The table lists the volume per atom and formation energy of 7 crystals of two elements. All values were calculated with r2SCAN in the unnamed code.

| crystal | volume per atom (Å³) | formation energy (eV/atom) |
|---|---|---|
| HfAu3 (R-3m) | 18.4 | -0.354 |
| TaPd (CsCl type) | 16.5 | 0.029 |
| NbGa3 (I4/mmm) | 15.7 | -0.349 |
| V7Ru (I4/mmm) | 13.2 | -0.200 |
| V3Ru (Cmcm) | 13.2 | -0.341 |
| NiCu5 (C2/m) | 11.2 | 0.016 |
| Al2O3 (R3m) | 9.0 | -3.204 |

Of all entries, TaPd has the highest formation energy (0.029 eV/atom) and Al2O3 the lowest formation energy (-3.204 eV/atom). There is no obvious link between the formation energy and the volume per atom here.